The change in volume per atom, maximum gap near the Fermi level and maximum atomic spin moment shown in the table for 11 point defects in crystals that contain germanium are not measured but computed, using PBE as implemented in VASP.

```
crystal      crystal structure                      defect  change in volume (%)  max. gap near the Fermi level (eV)  max. spin moment of an atom (μB)
GeSnO4                    Cmmm  Cr-doped, cell of 24 atoms                   0.0                                 0.4                             1.970
TiGeSn2Se8                 P-4  Ga-doped, cell of 24 atoms                  -3.6                                 0.9                             0.115
Si2GeO6                     C2                     4.17% H                   2.0                                 2.1                             0.320
ZnGeO3                     R-3                    12.5% Cr                  -0.2                                 1.1                             2.005
Ge3N4                    Fd-3m  Al-doped, cell of 28 atoms                   0.2                                 1.9                             0.072
Ge2SnN4                     Cc                    12.5% Fe                   0.6                                 0.4                             3.148
HfGeO4                  I4_1/a  Sb-doped, cell of 24 atoms                   3.9                                 2.0                             0.247
Si3Ge2O10                   C2  In-doped, cell of 30 atoms                   3.4                                 4.0                             0.172
RbKAl2Ge2O8                 P3                     12.5% H                   6.3                                 2.0                             0.278
Hf2SiGeO8                  I-4  In-doped, cell of 24 atoms                   2.1                                 3.7                             0.084
MgZnGeO4                  C2/m                     6.25% N                   0.3                                 1.6                             0.382
```

On the whole, the change in volume per atom and the maximum gap near the Fermi level rise together: where the change in volume per atom is larger, the maximum gap near the Fermi level is mostly larger too, with some exceptions. Ge2SnN4 with 12.5% Fe and ZnGeO3 with 12.5% Cr run against this tendency. Ge2SnN4 with 12.5% Fe has the larger change in volume per atom (0.6 % against -0.2 %), while its maximum gap near the Fermi level of 0.4 eV is smaller than the 1.1 eV of ZnGeO3 with 12.5% Cr. RbKAl2Ge2O8 with 12.5% H stands out with a change in volume per atom of 6.3 %, the largest in the table, while the change in volume per atom of Ga-doped TiGeSn2Se8, at -3.6 %, is the smallest. Grouping the table in two, the 3 crystals that contain tin reach a mean change in volume per atom of -1.0 %, and the other crystals one of 2.2 %.